### Calculated work function and density of states near the Fermi level of films with (110) faces

Calculated values of work function and density of states near the Fermi level for 15 films with (110) faces follow. Method: PBEsol. Program: GPAW 26.7.0. The structures used here are those relaxed with PBE.

\begin{tabular}{lrrrr}
\hline
crystal & crystal structure & film & work function (eV) & DOS within 0.2 eV of the Fermi level (states/eV per atom) \\
\hline
Au(110) & fcc & 13.2 Å & 5.1 & 0.323 \\
ZrHf2C3(110) & – & 10 Å, Zr at the surface & 3.4 & 0.330 \\
WSiGe(110) & Cmcm & 12.1 Å & 4.6 & 0.403 \\
TaC(110) & rock salt & 6.3 Å & 4.3 & 0.410 \\
GePb(110) & zinc blende & 6.8 Å & 4.5 & 0.431 \\
Hf2NbSi6(110) & – & 11 Å, Nb at the surface & 3.8 & 0.450 \\
NbVC2(110) & P4/mmm & 4.4 Å & 3.7 & 0.490 \\
AlPd(110) & CsCl type & 4.4 Å & 4.9 & 0.497 \\
Mn2NiAu(110) & P4/mmm & 8.3 Å & 4.6 & 0.532 \\
Sn(110) & – & 10 Å, Sn at the surface & 4.2 & 0.557 \\
AlCo(110) & CsCl type & 10.1 Å & 4.9 & 0.595 \\
ZrAlRh2(110) & – & 8 Å, Zr at the surface & 4.0 & 0.615 \\
TiAl4(110) & C2/m & 9.0 Å & 4.2 & 0.670 \\
Sc3Cd2Ag5(110) & – & 12 Å, Cd at the surface & 4.1 & 0.691 \\
Al2CoRu(110) & Heusler & 4.1 Å & 4.8 & 1.644 \\
\hline
\end{tabular}

The work function shows no clear dependence on the density of states near the Fermi level in these data. Crystals that contain aluminium (5 in the table) average 0.804 states/eV per atom in density of states near the Fermi level, the remaining ones 0.462 states/eV per atom.